## Volume per atom, density of states near the Fermi level and Fermi velocity in crystals of the CsCl type that contain lanthanum, computed values

This table holds the volume per atom, density of states near the Fermi level and Fermi velocity of 6 crystals of the CsCl type that contain lanthanum. The numbers come from PBEsol calculations run in Quantum ESPRESSO.

```
crystal  volume per atom (Å³)  DOS within 0.2 eV of the Fermi level (states/eV per atom)  mean Fermi velocity (×10⁵ m/s)
LaBe                   22.394                                                        0.8                             4.9
LaAu                   25.640                                                        0.9                             5.8
LiLa                   27.723                                                        1.6                             3.6
LaIn                   29.534                                                        0.6                             3.3
LaTl                   30.154                                                        0.9                             2.8
SrLa                   41.960                                                        1.7                             2.6
```

As a rule, a larger volume per atom comes with a lower Fermi velocity. There may be exceptions. Compare LaAu (volume per atom 25.640 Å³, Fermi velocity 5.8 ×10⁵ m/s) with LaBe (volume per atom 22.394 Å³, Fermi velocity 4.9 ×10⁵ m/s). LaAu has the larger volume per atom, yet the higher Fermi velocity. SrLa has the largest volume per atom in the table, with 41.960 Å³. LaBe has the smallest volume per atom, with 22.394 Å³.